## Overview of crystals that contain sulfur with calculated band gaps

We calculate the band gaps of 7 crystals that contain sulfur with PBEsol, using FLEUR MaX-R8.1, and collect the values in the table below. The crystal structures come from a prior relaxation with PBE. The mean atomic mass in the table follows from the formula and is not a calculated result.

```
crystal  structure  mean atomic mass (u)  band gap (eV)
Pb2TeS          Pm                 143.5           0.49
ZrSnS4       P-4m2                  56.4           0.00
MgCdS2        R-3m                  50.2           1.28
InAuS2        C2/m                  94.0           0.00
Pb4SeS3       P2/c                 125.5           0.35
Ba3SiS       Pm-3m                  94.4           0.00
La2SO2       P-3m1                  68.4           2.94
```

In this table, the mean atomic mass and the band gap show no clear relation.